# Computed values for crystals that contain lead: density and mean nearest-neighbour distance

Using VASP 6.6.1, the density and mean nearest-neighbour distance of 12 crystals that contain lead were calculated with r2SCAN. The results are tabulated below. Unlike the other columns, the mean atomic mass needs no calculation. The formula gives it.

| crystal | mean atomic mass (u) | density (g/cm³) | mean nearest-neighbour distance (Å) |
|---|---|---|---|
| Au3Pb (Pmmn) | 200 | 15.57 | 2.88 |
| HfSnPbC (P3m1) | 129 | 9.85 | 2.46 |
| SiPb2O4 (I4/mmm) | 72 | 9.24 | 2.03 |
| ScPb2BiO6 (Pmm2) | 76 | 8.70 | 2.12 |
| VInPb2O6 (P4/mmm) | 68 | 8.59 | 2.10 |
| SrNiWPbO6 (F-43m) | 63 | 8.46 | 2.11 |
| Ti2SnPb3O9 (Pm) | 65 | 8.30 | 2.03 |
| BaPb2 (Pnma) | 184 | 7.89 | 3.28 |
| LaNbAlPbO6 (F-43m) | 56 | 7.73 | 2.09 |
| BaCaWPbO6 (I-4) | 66 | 7.59 | 2.12 |
| Y5Pb3 (P6_3/mcm) | 133 | 7.53 | 3.14 |
| Sn8Pb2Te8SeS (Cmmm) | 125 | 6.56 | 3.11 |

Now compare mean atomic mass and mean nearest-neighbour distance. Crystals with a higher mean atomic mass mostly have a larger mean nearest-neighbour distance as well. This is a tendency, not a strict rule. Not every pair follows the trend. For SiPb2O4 the mean atomic mass is 72 u and the mean nearest-neighbour distance is 2.03 Å. For SrNiWPbO6 they are 63 u and 2.11 Å. So SiPb2O4 has the higher mean atomic mass, but its mean nearest-neighbour distance is smaller. Au3Pb and Y5Pb3 likewise go against the tendency. With 200 u, Au3Pb has a higher mean atomic mass than Y5Pb3, which has 133 u. But the mean nearest-neighbour distance of Au3Pb is smaller: 2.88 Å, compared with 3.14 Å for Y5Pb3.